## Calculated density of states near the Fermi level, mean nearest-neighbour distance and density for crystals of two elements

The table below lists the density of states near the Fermi level, mean nearest-neighbour distance and density of 12 crystals of two elements, which I calculated with r2SCAN in GPAW 26.7.0. Unlike the calculated columns, the mean atomic mass needs nothing beyond the formula.

```
crystal   structure  mean atomic mass (u)  DOS within 0.2 eV of the Fermi level (states/eV per atom)  mean nearest-neighbour distance (Å)  density (g/cm³)
LiPt7         Fm-3m                171.56                                                      1.102                                2.763           19.110
TiOs      CsCl type                119.05                                                      0.163                                2.670           13.490
HfRh      CsCl type                140.70                                                      0.860                                2.824           13.475
WP        NiAs type                107.41                                                      0.358                                2.460           12.317
NbNi3          Pmmn                 67.25                                                      0.623                                2.505            9.264
ZnIn      CsCl type                 90.10                                                      0.385                                2.990            7.270
GaCd           Pnma                 91.07                                                      0.333                                2.760            7.241
NiSb       P6_3/mmc                 90.23                                                      0.684                                2.495            7.226
NiS       NiAs type                 45.38                                                      0.654                                2.365            5.710
AlSb      CsCl type                 74.37                                                      0.493                                3.056            5.621
Li3Ag         Fm-3m                 32.17                                                      0.342                                2.798            3.169
Li3Ti    Cu3Au type                 17.17                                                      1.036                                2.945            1.579
```

Comparing mean nearest-neighbour distance with density across these crystals gives no recognisable trend.